Point defects in crystals that contain silicon: calculated change in volume per atom and distance to the site's neighbours

Listed below are 15 point defects in crystals that contain silicon with their change in volume per atom and distance to the site's neighbours, all calculated with PET-OMat-S in UPET.

| crystal | crystal structure | defect | change in volume (%) | mean distance to neighbours (Å) |
|---|---|---|---|---|
| MnSi2O5 | C2/c | Al-doped, cell of 32 atoms | 2.965 | 1.75 |
| Si6GeC5 | Cm | As-doped, cell of 36 atoms | 4.379 | 1.98 |
| Zn2SiO4 | I-42d | In-doped, cell of 28 atoms | 4.404 | 2.08 |
| SiB3 | Imma | Ge-doped, cell of 32 atoms | 3.625 | 2.11 |
| SiGe3Sn2N8 | R-3m | Bi-doped, cell of 28 atoms | 2.035 | 2.16 |
| Si3Ge3N8 | Imm2 | In-doped, cell of 28 atoms | 4.947 | 2.16 |
| SiGeSnN4 | P2_1/m | Ce-doped, cell of 28 atoms | 2.087 | 2.19 |
| Si | Cmcm | 1.67% Be | -0.453 | 2.24 |
| ZrSi5N8 | I-4 | Bi-doped, cell of 28 atoms | 4.428 | 2.25 |
| Si2GeSnC2 | P3m1 | 16.7% Bi | 1.642 | 2.33 |
| Si5Ge6Pb | P3m1 | 5% Ga | 0.349 | 2.46 |
| RhSi | P2_13 | Ga-doped, cell of 32 atoms | 0.564 | 2.59 |
| TaW3Si8 | I4/mmm | Ga-doped, cell of 24 atoms | 0.785 | 2.67 |
| Ti2WMoSi4 | Pmm2 | V-doped, cell of 32 atoms | -0.541 | 2.74 |
| TaSi2 | P6_422 | 16.7% Ge | 1.944 | 2.89 |

- Across the table, change in volume per atom mostly falls as distance to the site's neighbours increases, so a larger distance to the site's neighbours tends to mean a smaller change in volume per atom.
- TaSi2 with 16.7% Ge and Si with 1.67% Be run against this tendency: TaSi2 with 16.7% Ge has the larger distance to the site's neighbours of the two (2.89 Å against 2.24 Å), yet its change in volume per atom is larger (1.944 % against -0.453 %).
- Among all entries, TaSi2 with 16.7% Ge shows the largest distance to the site's neighbours (2.89 Å) and Al-doped MnSi2O5 the smallest (1.75 Å).